### Computed values for crystals of space group Fm-3m: bulk modulus, density and transverse speed of sound

For 9 crystals of space group Fm-3m, the bulk modulus, density and transverse speed of sound were calculated with PET-OMat-S, using UPET, and are collected in the table below.

| crystal | bulk modulus (GPa) | density (g/cm³) | transverse speed of sound (km/s) |
|---|---|---|---|
| TaFe3 | 176.48 | 11.20 | 2.494 |
| Sr2VSbO6 | 151.22 | 5.66 | 3.387 |
| Ba2LaNbO6 | 119.96 | 5.91 | 2.716 |
| MnZnF6 | 83.75 | 3.35 | 3.200 |
| CaMnF6 | 59.63 | 2.51 | 3.238 |
| La6In2CN | 58.61 | 6.45 | 2.499 |
| Cs2NaYF6 | 31.02 | 4.21 | 1.982 |
| Rb2PtCl6 | 13.19 | 3.59 | 1.429 |
| K2ReI6 | 10.67 | 4.47 | 0.861 |

The highest transverse speed of sound belongs to Sr2VSbO6, at 3.387 km/s. The lowest transverse speed of sound belongs to K2ReI6, at 0.861 km/s. The bulk modulus mostly follows the transverse speed of sound: crystals with a higher transverse speed of sound generally show a higher bulk modulus. Compare CaMnF6 with TaFe3: the transverse speed of sound is higher for CaMnF6 (3.238 km/s) than for TaFe3 (2.494 km/s), while the bulk modulus of CaMnF6 (59.63 GPa) is lower than that of TaFe3 (176.48 GPa). This is an exception to the tendency.